This table reports calculated mean nearest-neighbour distance and minimum direct gap for 12 crystals of space group C2/m. All values come from LDA calculations performed in CP2K.

\begin{tabular}{lrr}
\hline
crystal & mean nearest-neighbour distance (Å) & minimum direct gap (eV) \\
\hline
Ge3PbO8 & 1.89 & 0.8 \\
ScIn3Cu4O8 & 1.90 & 0.8 \\
ZrO2 & 1.99 & 4.6 \\
Sc2O3 & 2.01 & 3.9 \\
In2O3 & 2.08 & 0.9 \\
Sc2AlInN4 & 2.14 & 1.8 \\
Sc3InN4 & 2.20 & 1.4 \\
Si & 2.32 & 0.5 \\
Si4Sn & 2.37 & 0.5 \\
Ga3Te2Se & 2.49 & 0.7 \\
Sb2S3 & 2.52 & 0.4 \\
Pb5Te4S & 3.09 & 0.5 \\
\hline
\end{tabular}

Among the crystals in the table, Pb5Te4S has the largest mean nearest-neighbour distance, at 3.09 Å, and Ge3PbO8 has the smallest mean nearest-neighbour distance, at 1.89 Å. For most pairs of crystals in the table, the one with the larger mean nearest-neighbour distance has the smaller minimum direct gap.

An exception is Sc2AlInN4. Its mean nearest-neighbour distance (2.14 Å) is larger than that of Ge3PbO8 (1.89 Å), yet its minimum direct gap, 1.8 eV, is larger than the 0.8 eV of Ge3PbO8. The comparison of Sc3InN4 with ScIn3Cu4O8 gives a further exception. With 2.20 Å, the mean nearest-neighbour distance of Sc3InN4 is larger than the 1.90 Å of ScIn3Cu4O8, whereas the minimum direct gap of Sc3InN4, at 1.4 eV, is larger than that of ScIn3Cu4O8, at 0.8 eV.